# Computed minimum direct gaps for crystals with the rutile structure

This brief covers 10 crystals with the rutile structure. Their minimum direct gaps, as listed in the table, were calculated with PBEsol in FLEUR. The geometries were not optimised in these runs but taken from relaxations performed with r2SCAN. The values of mean atomic mass derive from the composition, not from the calculations.

```
crystal  mean atomic mass (u)  minimum direct gap (eV)
MgF2                     20.8                     6.96
CaCl2                    37.0                     5.23
CaBr2                    66.6                     4.35
HfO2                     70.2                     3.92
ZnF2                     34.5                     3.45
CdF2                     50.1                     2.75
TiO2                     26.6                     1.83
SnO2                     50.2                     0.94
CO2                      14.7                     0.90
FeF2                     31.3                     0.27
```

- Among the crystals listed, MgF2 has the largest minimum direct gap (6.96 eV) and FeF2 the smallest (0.27 eV).
- Within this set, the minimum direct gap shows no consistent dependence on the mean atomic mass.
- A mean minimum direct gap of 1.90 eV is found for the 4 entries that contain oxygen, as against 3.83 eV for the others.